### Calculated work function, surface energy and mean nearest-neighbour distance of films that contain bismuth

This table contains calculated work function, surface energy and mean nearest-neighbour distance for 15 films that contain bismuth. Method: PBEsol. Program: VASP.

```
crystal	crystal structure	film	work function (eV)	surface energy (J/m²)	mean nearest-neighbour distance (Å)
Y2Ni2BiSb(11-20)	R3m	6.7 Å	3.8	1.360	2.642
NiPdBi2(11-20)	P-3m1	6.3 Å	4.5	0.953	2.659
IrBi2(010)	P2_1/c	10.2 Å	4.3	0.911	2.670
NiBi(10-10)	NiAs type	10.7 Å	4.2	0.866	2.598
PtBi2(100)	I4/mmm	8.5 Å	4.5	0.693	2.842
SrPd2BiP(110)	I4mm	4.4 Å	3.7	0.670	2.520
CaBi2(010)	Cmcm	8.4 Å	3.3	0.658	3.250
AuSnBi(11-20)	P3m1	4.2 Å	4.4	0.625	2.768
CuBiSeO(100)	P4/nmm	5.8 Å	4.1	0.621	2.299
Bi4Te2Se(11-20)	R-3m	11.0 Å	4.2	0.536	2.954
Mg3Bi(111)	Cu3Au type	13.2 Å	3.7	0.512	3.183
In2BiSb(010)	P2_1/m	9.7 Å	4.1	0.492	3.022
InAgBi(100)	Imm2	6.4 Å	3.9	0.395	2.879
Bi3SbTe3Se3(010)	Cm	6.3 Å	4.9	0.394	2.764
BiSbTe(11-20)	P3m1	4.4 Å	4.3	0.336	2.897
```

Of all entries, Bi3SbTe3Se3(010) has the largest work function, 4.9 eV, and CaBi2(010) the smallest work function, 3.3 eV. No clear relation between work function and mean nearest-neighbour distance is seen in this table. Mean work function: 4.5 eV for the 3 crystals that contain tellurium, 4.0 eV for the rest.